For this report I calculated the degree of spin polarisation near the Fermi level and Fermi velocity of 9 crystals of space group Cmmm with LAK, using VASP, and the results are collected in the table. All structures were taken from an earlier relaxation with PBEsol.

| crystal | degree of spin polarisation (%) | mean Fermi velocity (×10⁵ m/s) |
|---|---|---|
| Ni2PdPt | 70 | 3.6 |
| FeNi3 | 67 | 3.9 |
| Co3Pd | 65 | 4.0 |
| FeNi2Pt | 55 | 4.3 |
| CoAg | 49 | 5.7 |
| Ni3Pt | 45 | 4.4 |
| MnNi2Pt | 41 | 4.6 |
| AgRu | 22 | 6.8 |
| IrRu | 8 | 7.4 |

In general I found that a higher degree of spin polarisation near the Fermi level goes together with a lower Fermi velocity, but not in every case. I noticed at least one case that does not fit. With 49 %, the degree of spin polarisation near the Fermi level of CoAg is higher than the 45 % of Ni3Pt, but the Fermi velocity of CoAg is higher, at 5.7 ×10⁵ m/s against 4.4 ×10⁵ m/s.

The 5 crystals that contain nickel have a mean degree of spin polarisation near the Fermi level of 56 %, while the others have a mean of 36 %. At the top of the range for degree of spin polarisation near the Fermi level is Ni2PdPt with 70 %, and at the bottom is IrRu with 8 %.